# Point defects in crystals that contain selenium, calculated maximum gap near the Fermi level, distance to the site's neighbours, substitution energy and change in volume per atom

For 6 point defects in crystals that contain selenium, the maximum gap near the Fermi level, distance to the site's neighbours, substitution energy and change in volume per atom below were calculated with PBEsol using CP2K 2026.2.

| crystal | crystal structure | defect | max. gap near the Fermi level (eV) | mean distance to neighbours (Å) | substitution energy (eV) | change in volume (%) |
|---|---|---|---|---|---|---|
| CdAg2SnSe2S2 | Fmm2 | Br-doped, cell of 32 atoms | 0.440 | 2.8779 | 0.04 | 2.215 |
| PbSe | rock salt | Ru-doped, cell of 54 atoms | 0.345 | 2.5728 | 2.98 | -1.874 |
| Cd4Te3Se | P-43m | P-doped, cell of 32 atoms | 0.476 | 2.5116 | 1.66 | -1.088 |
| Ga2BiSe4 | P4/nnc | Al-doped, cell of 28 atoms | 1.768 | 2.4332 | -0.68 | 0.053 |
| ZnCdSeS | R3m | Al-doped, cell of 32 atoms | 0.268 | 2.3618 | 0.38 | 1.501 |
| Bi2SeO2 | I4/mmm | Ta-doped, cell of 25 atoms | 0.825 | 1.9317 | -1.90 | 3.085 |

Substitution energy and maximum gap near the Fermi level tend to run opposite ways: a higher substitution energy mostly means a smaller maximum gap near the Fermi level. Against this, Ru-doped PbSe has a higher substitution energy than Al-doped ZnCdSeS (2.98 eV against 0.38 eV) but a larger maximum gap near the Fermi level (0.345 eV against 0.268 eV).

Defect energies are for neutral defects, with atoms exchanged with the pure elements.